## Films that contain cadmium: electron affinity, surface energy, minimum direct gap and ionisation energy

PBE calculations in VASP 6.6.1 gave the electron affinity, surface energy, minimum direct gap and ionisation energy listed here for 11 films that contain cadmium.

```
crystal           crystal structure    film  electron affinity (eV)  surface energy (J/m²)  minimum direct gap (eV)  ionisation energy (eV)
CsCdBr3(10-10)             P6_3/mmc   6.8 Å                    2.61                    0.1                     3.20                     5.8
KCdCl3(010)                    Pnma   4.1 Å                    3.33                    0.1                     4.22                     7.6
Zn2CdTe3(11-20)                P3m1   4.5 Å                    3.28                    0.2                     2.15                     5.4
CdSb2(100)                   Pna2_1  17.0 Å                    3.63                    0.2                     0.84                     4.5
MgZnCd2Te4(010)                  Cm  11.5 Å                    3.81                    0.2                     1.56                     5.4
CdSb(001)                      Pbca   8.7 Å                    3.76                    0.2                     0.74                     4.5
Zn4CdSe5(11-20)                 R3m   8.2 Å                    4.05                    0.3                     1.68                     5.7
BaCd2BiSb(11-20)               P3m1   4.9 Å                    2.97                    0.3                     1.09                     4.1
Zn2CdSe2S(010)                   Cm   6.1 Å                    3.94                    0.3                     1.81                     5.8
CdSn2O3(100)                   C2/m   9.1 Å                    2.96                    0.5                     1.53                     4.5
MgCdS2(11-20)                  R-3m   3.8 Å                    4.07                    0.5                     1.59                     5.7
```

KCdCl3(010) has the largest minimum direct gap in the table, 4.22 eV, and CdSb(001) the smallest, 0.74 eV. Broadly, minimum direct gap and ionisation energy rise together, so a larger minimum direct gap usually means a higher ionisation energy. Compare Zn2CdTe3(11-20) and Zn4CdSe5(11-20): the minimum direct gap is 2.15 eV against 1.68 eV, so larger for Zn2CdTe3(11-20), but the ionisation energy of Zn2CdTe3(11-20), 5.4 eV, is lower than the 5.7 eV of Zn4CdSe5(11-20).